### Calculated density, minimum optical phonon frequency, minimum direct gap and maximum zone-centre phonon frequency without LO shift across crystals that contain aluminium

We compute the density, minimum optical phonon frequency, minimum direct gap and maximum zone-centre phonon frequency without LO shift of 8 crystals that contain aluminium with PBE+D3(BJ), using SIESTA, and collect the results in the table.

```json
[
  {"crystal": "AlInSbAs", "structure": "R3m", "density (g/cm³)": 4.83, "min. optical phonon at Γ (cm⁻¹)": 44.8, "minimum direct gap (eV)": 0.158, "max. phonon at Γ, no LO shift (cm⁻¹)": 353.04},
  {"crystal": "GaAlSb2", "structure": "P3m1", "density (g/cm³)": 4.82, "min. optical phonon at Γ (cm⁻¹)": 40.5, "minimum direct gap (eV)": 0.269, "max. phonon at Γ, no LO shift (cm⁻¹)": 324.54},
  {"crystal": "AlIn2Sb3", "structure": "I-4m2", "density (g/cm³)": 5.19, "min. optical phonon at Γ (cm⁻¹)": 37.3, "minimum direct gap (eV)": 0.279, "max. phonon at Γ, no LO shift (cm⁻¹)": 311.67},
  {"crystal": "GaAlAs2", "structure": "P3m1", "density (g/cm³)": 4.42, "min. optical phonon at Γ (cm⁻¹)": 60.7, "minimum direct gap (eV)": 0.835, "max. phonon at Γ, no LO shift (cm⁻¹)": 363.49},
  {"crystal": "AlIn2P3", "structure": "I-4m2", "density (g/cm³)": 4.04, "min. optical phonon at Γ (cm⁻¹)": 61.2, "minimum direct gap (eV)": 1.446, "max. phonon at Γ, no LO shift (cm⁻¹)": 417.64},
  {"crystal": "GaAlP2", "structure": "P3m1", "density (g/cm³)": 3.21, "min. optical phonon at Γ (cm⁻¹)": 88.8, "minimum direct gap (eV)": 1.678, "max. phonon at Γ, no LO shift (cm⁻¹)": 448.24},
  {"crystal": "Al3InP4", "structure": "P-43m", "density (g/cm³)": 3.05, "min. optical phonon at Γ (cm⁻¹)": 90.5, "minimum direct gap (eV)": 1.735, "max. phonon at Γ, no LO shift (cm⁻¹)": 436.68},
  {"crystal": "Al2AsP", "structure": "R3m", "density (g/cm³)": 3.05, "min. optical phonon at Γ (cm⁻¹)": 86.1, "minimum direct gap (eV)": 2.269, "max. phonon at Γ, no LO shift (cm⁻¹)": 429.31}
]
```

- Crystals with a higher density mostly have a smaller minimum direct gap.
- One exception involves AlIn2Sb3 and AlInSbAs. The density of AlIn2Sb3 is higher (5.19 g/cm³ against 4.83 g/cm³), but its minimum direct gap is larger (0.279 eV against 0.158 eV).
- Splitting the table, we find a mean minimum direct gap of 1.782 eV for the 4 crystals that contain phosphorus and of 0.385 eV for all others.